### Results for crystals of space group C2 that contain sulfur: Debye temperature, Young's modulus and mean nearest-neighbour distance

For 9 crystals of space group C2 that contain sulfur I calculated the Debye temperature, Young's modulus and mean nearest-neighbour distance with r2SCAN, using the unnamed code. The results are in the table.

\begin{tabular}{lrrr}
\hline
crystal & elastic Debye temperature (K) & Young's modulus (GPa) & mean nearest-neighbour distance (Å) \\
\hline
Li2In4Bi2Se3S & 181.51 & 40.4 & 2.604 \\
Li2In4Bi2SeS3 & 189.52 & 41.2 & 2.566 \\
In2Ag2SeS3 & 193.55 & 40.1 & 2.513 \\
In2Cu2Te3S & 219.96 & 60.5 & 2.469 \\
Li2In2SeS3 & 250.73 & 44.9 & 2.463 \\
In2Au2SeS3 & 153.77 & 30.9 & 2.400 \\
In2Cu2Se3S & 245.30 & 65.0 & 2.395 \\
In2Cu2SeS3 & 272.74 & 70.1 & 2.368 \\
Ga4Cu2P2Se3S & 342.64 & 101.6 & 2.341 \\
\hline
\end{tabular}

There was a general tendency for a higher Debye temperature to go with a smaller mean nearest-neighbour distance. This did not hold for In2Ag2SeS3 compared with In2Au2SeS3. With a higher Debye temperature of 193.55 K against 153.77 K, In2Ag2SeS3 still had a larger mean nearest-neighbour distance, 2.513 Å against 2.400 Å.